Listed here are the transverse speed of sound and Young's modulus of 12 crystals that contain nickel, each value calculated with MACE-MPA-0 in MACE.

```
crystal	structure	transverse speed of sound (km/s)	Young's modulus (GPa)
Ni2PdRuGe4	Pm	2.375	129.1
Ni5Cu4Pd3Sn4	Pmmm	2.305	138.0
NiCuPdSn	Pmmm	2.346	144.3
NbAlNiRu	P4mm	2.690	160.1
NiRu2Si2Ge	P4/mmm	2.682	170.7
CoNi3SiGe3	Pm	2.914	171.5
Zn3Ni12Ge	Im-3m	2.741	175.4
NiPdSi2	Pmn2_1	3.127	175.4
CoNiCu2	P4mm	2.848	187.4
FeCo2Ni4Au	Pmm2	2.865	223.2
MnFe2Ni9	Cmmm	3.437	259.9
MnCoNiRu	Pmmm	3.451	281.8
```

The transverse speed of sound tends to grow with the Young's modulus, with some exceptions. I note CoNiCu2 and CoNi3SiGe3 as one departure from the rule. The Young's modulus of CoNiCu2 (187.4 GPa) is higher than that of CoNi3SiGe3 (171.5 GPa), and still its transverse speed of sound, 2.848 km/s, is lower than 2.914 km/s. The transverse speed of sound ranges from 2.305 km/s for Ni5Cu4Pd3Sn4 to 3.451 km/s for MnCoNiRu. I split the table into the 3 crystals that contain copper and the others. The mean transverse speed of sound is 2.500 km/s for the first group and 2.920 km/s for the second.